# Crystals of space group P1 and their computed band gap, volume per atom and formation energy

The values of band gap, volume per atom and formation energy below were calculated, not measured. They cover 13 crystals of space group P1 and were obtained with PBE in the unnamed plane-wave code.

| crystal | band gap (eV) | volume per atom (Å³) | formation energy (eV/atom) |
|---|---|---|---|
| Ti3WO8 | 0.00 | 10.1 | −2.66 |
| HfW3O8 | 0.00 | 10.8 | −1.98 |
| Hf3WO8 | 0.00 | 11.5 | −2.92 |
| ZnNiO2 | 0.25 | 11.5 | −0.90 |
| Zr3WO8 | 0.00 | 11.6 | −2.90 |
| ZrHfTi2N4O2 | 1.71 | 11.8 | −1.96 |
| TaAlO4 | 3.63 | 12.9 | −2.83 |
| Ta5NbCN2 | 0.00 | 13.6 | −0.84 |
| Si3GeSn2C4 | 0.82 | 14.4 | 0.35 |
| Si2GeSn3C4 | 0.61 | 15.6 | 0.48 |
| Al2Ga3InP6 | 1.63 | 21.7 | −0.46 |
| Li4Ge2Se5S | 1.64 | 23.7 | −0.80 |
| Na3LiFe4Se8 | 0.51 | 26.1 | −0.57 |

- Crystals with a higher formation energy mostly have a larger volume per atom as well.
- ZnNiO2 and TaAlO4 go against the tendency. The formation energy is higher for ZnNiO2, at −0.90 eV/atom against −2.83 eV/atom. Its volume per atom is still smaller, at 11.5 Å³ against 12.9 Å³.
- Along Ti3WO8 10.1 Å³, Zr3WO8 11.6 Å³, Hf3WO8 11.5 Å³, only one element changes, going down its group. The volume per atom rises at some steps and falls at others.

With PBE, calculated band gaps tend to be smaller than measured ones.